Computed change in volume per atom and distance to the site's neighbours for point defects in crystals that contain iridium

All entries in the table come from r2SCAN calculations in VASP 6.6.1 and give the change in volume per atom and distance to the site's neighbours of 10 point defects in crystals that contain iridium.

| crystal | crystal structure | defect | change in volume (%) | mean distance to neighbours (Å) |
|---|---|---|---|---|
| Na2IrO3 | C2/m | 25% Al | -3.0 | 1.9596 |
| Al4RhIr | P4/mmm | Ru-doped, cell of 24 atoms | 0.0 | 2.5872 |
| Al2CuIr | P4/mmm | 6.25% Zn | 0.0 | 2.6077 |
| Co3IrSi4 | R3 | 6.25% Ge | 0.7 | 2.6218 |
| IrSb3 | Im-3 | Pd-doped, cell of 32 atoms | 0.9 | 2.6734 |
| IrSi | P2_13 | Pd-doped, cell of 32 atoms | 0.2 | 2.7470 |
| IrMo3 | Pm-3n | 12.5% Pt | 0.1 | 2.7928 |
| HfIr3 | Cu3Au type | Zr-doped, cell of 32 atoms | 0.2 | 2.7977 |
| Zr2Ir | I4/mcm | Si-doped, cell of 24 atoms | -1.3 | 2.8006 |
| Y5Ir3 | P4/ncc | Sc-doped, cell of 32 atoms | -1.0 | 3.0819 |

The values of distance to the site's neighbours scatter without a clear dependence on change in volume per atom.